# Maximum shift of a host atom, outward shift of the neighbours and defect formation energy for a set of point defects in crystals that contain ruthenium

Listed are 9 point defects in crystals that contain ruthenium together with their maximum shift of a host atom, outward shift of the neighbours and defect formation energy. The values were calculated in UPET 0.3.1 with PET-OMat-S.

```
crystal	crystal structure	defect	max. shift of a host atom (Å)	mean outward shift of neighbours (Å)	defect formation energy (eV)
Ta6NbCu2Ru5	Pm	Ru-on-Cu antisite (13-fold site), cell of 28 atoms	0.05	0.006	-0.95
IrRu	R-3m	Ru-on-Ir antisite, cell of 32 atoms	0.01	-0.009	0.09
RuMo	WC type	Mo-on-Ru antisite, cell of 36 atoms	0.04	0.025	0.82
Ru	fcc	Ru vacancy, cell of 26 atoms	0.03	0.029	2.48
ThRu2	I4_1/amd	Ru-on-Th antisite, +1% biaxial strain in the (001) plane, cell of 24 atoms	0.26	-0.110	2.75
PtRu5	P-6m2	Ru vacancy (site 2 of 3), +1.5% biaxial strain in the (0001) plane, cell of 23 atoms	0.09	-0.030	3.02
ZrRuO4	Cmmm	Ru vacancy, cell of 23 atoms	0.33	0.221	3.79
CaRu2Ge2	I4/mmm	Ge vacancy, cell of 24 atoms	0.29	-0.218	3.82
Al2CoRu	Heusler	Al vacancy, cell of 31 atoms	0.09	-0.041	4.04
```

The maximum shift of a host atom and the defect formation energy tend to increase together: where the maximum shift of a host atom is larger, the defect formation energy is mostly higher too. The Ru-on-Cu antisite in Ta6NbCu2Ru5 and the Ru vacancy in Ru illustrate that the relation is not strict: the Ru-on-Cu antisite in Ta6NbCu2Ru5 has the larger maximum shift of a host atom of the two (0.05 Å against 0.03 Å), yet the lower defect formation energy (-0.95 eV against 2.48 eV). Of all entries, the defect formation energy is highest for the Al vacancy in Al2CoRu and lowest for the Ru-on-Cu antisite in Ta6NbCu2Ru5, the values being 4.04 eV and -0.95 eV respectively. The defect energies are for neutral defects, with atoms exchanged with the pure elements.